Here are calculated values for 8 crystals that contain mercury, covering band gaps, obtained with vdW-DF-cx using SIESTA. The crystal structures were relaxed beforehand with PBE. The mean atomic mass is included for reference and follows from the formula, not from any calculation.

| crystal | structure | band gap (eV) | mean atomic mass (u) |
|---|---|---|---|
| Na2HgO2 | I4/mmm | 1.73 | 55.71 |
| Zn2CdHgS4 | P3m1 | 0.72 | 71.50 |
| ZnIn4HgO8 | F-43m | 0.54 | 60.95 |
| Zn2Hg2TeSeS2 | Pm | 0.16 | 100.33 |
| Zr4CuHg | P4/mmm | 0.00 | 104.84 |
| CdHgSeS | P3m1 | 0.00 | 106.01 |
| Fe3Ni4Hg | Pmmm | 0.00 | 75.36 |
| Hg5Te3Se2 | R3m | 0.00 | 154.37 |

On the whole, a larger band gap goes along with a lower mean atomic mass in this set. One pair that goes against the trend is Zn2CdHgS4 and ZnIn4HgO8. The band gap is 0.72 eV for Zn2CdHgS4 and 0.54 eV for ZnIn4HgO8, while the mean atomic mass is 71.50 u and 60.95 u, so the mean atomic mass of Zn2CdHgS4 is higher despite its larger band gap. Averaged over the 3 entries that contain selenium, the band gap is 0.05 eV, while the remaining crystals average 0.60 eV.